The table lists mean nearest-neighbour distance and band gap for 6 crystals of space group Fmm2, calculated with PBE+D3(BJ) in VASP.

\begin{tabular}{lrr}
\hline
crystal & mean nearest-neighbour distance (Å) & band gap (eV) \\
\hline
CuSn3O4 & 2.0609 & 0.371 \\
AlB4As5 & 2.1345 & 0.000 \\
AlB4N5 & 1.5409 & 2.649 \\
AlB6SbN6 & 1.5230 & 0.000 \\
AlB4P5 & 1.9562 & 0.262 \\
AlB6As7 & 1.9735 & 0.000 \\
\hline
\end{tabular}

The band gap and the mean nearest-neighbour distance show no clear relation in this table.

Measured band gaps are usually larger than those calculated with PBE+D3(BJ).